Maximum gap near the Fermi level, change in volume per atom and distance to the site's neighbours of point defects in crystals that contain sulfur

The table below lists the maximum gap near the Fermi level, change in volume per atom and distance to the site's neighbours of 12 point defects in crystals that contain sulfur, all of which I calculated with r2SCAN in VASP.

```
crystal    crystal structure                      defect  max. gap near the Fermi level (eV)  change in volume (%)  mean distance to neighbours (Å)
MgS                   P6_3mc  As-doped, cell of 48 atoms                               2.564                  0.88                            2.586
Li2GePbS4              I-42m  Al-doped, cell of 32 atoms                               2.558                  0.11                            2.241
TaCu3S4                P-43m                      25% As                               1.791                  1.50                            2.448
SnS2                   Fd-3m   I-doped, cell of 48 atoms                               1.401                  1.32                            3.017
NbTl3S4                I-43m                    16.7% Hg                               1.365                 -2.86                            2.957
ZnCu2GeS4                I-4  Si-doped, cell of 32 atoms                               1.186                 -0.80                            2.155
BaZrS3                  Pnma                    12.5% Bi                               0.996                  1.46                            2.683
ZnS                   P6_3mc                     12.5% F                               0.809                 -2.28                            2.208
GaCuHg2S4                I-4                      25% Ag                               0.502                 -1.61                            2.525
GeSnTeS                  R3m  In-doped, cell of 28 atoms                               0.446                  0.15                            2.783
Cu2HgGeS4              I-42m  Ag-doped, cell of 32 atoms                               0.444                 -0.69                            2.515
HgS              zinc blende  Pb-doped, cell of 32 atoms                               0.441                  1.85                            2.811
```

Knowing the distance to the site's neighbours of a crystal in this table tells little about its maximum gap near the Fermi level. Among the crystals that contain mercury, 3 in all, the maximum gap near the Fermi level averages 0.462 eV. The remaining crystals average 1.457 eV. The distance to the site's neighbours hardly differs between Al-doped Li2GePbS4 (2.241 Å) and ZnS with 12.5% F (2.208 Å), yet the maximum gap near the Fermi level does: 2.558 eV against 0.809 eV. The maximum gap near the Fermi level ranges from 0.441 eV for Pb-doped HgS to 2.564 eV for As-doped MgS.